## Maximum zone-centre phonon frequency without LO shift and elastic constant C12 of crystals that contain indium from calculation

Using UPET 0.3.1 with PET-OMat-S, the maximum zone-centre phonon frequency without LO shift and elastic constant C12 were calculated for 6 crystals that contain indium, and the table below presents them side by side. Mean atomic mass is included for comparison, but it comes from the formula and not from the calculations.

| crystal | max. phonon at Γ, no LO shift (cm⁻¹) | C12 (GPa) | mean atomic mass (u) |
|---|---|---|---|
| In3Au (Pm-3n) | 182 | 40 | 135 |
| LuMgZn3In3 (P-4m2) | 210 | 43 | 92 |
| In2Ni3Cu3 (R-3m) | 216 | 110 | 75 |
| InBi2N3 (P-3m1) | 423 | 106 | 96 |
| InN (zinc blende) | 434 | 98 | 64 |
| Li4InH4 (I4/m) | 1088 | 26 | 16 |

The mean atomic mass does not appear to follow the elastic constant C12 in any clear way for these crystals.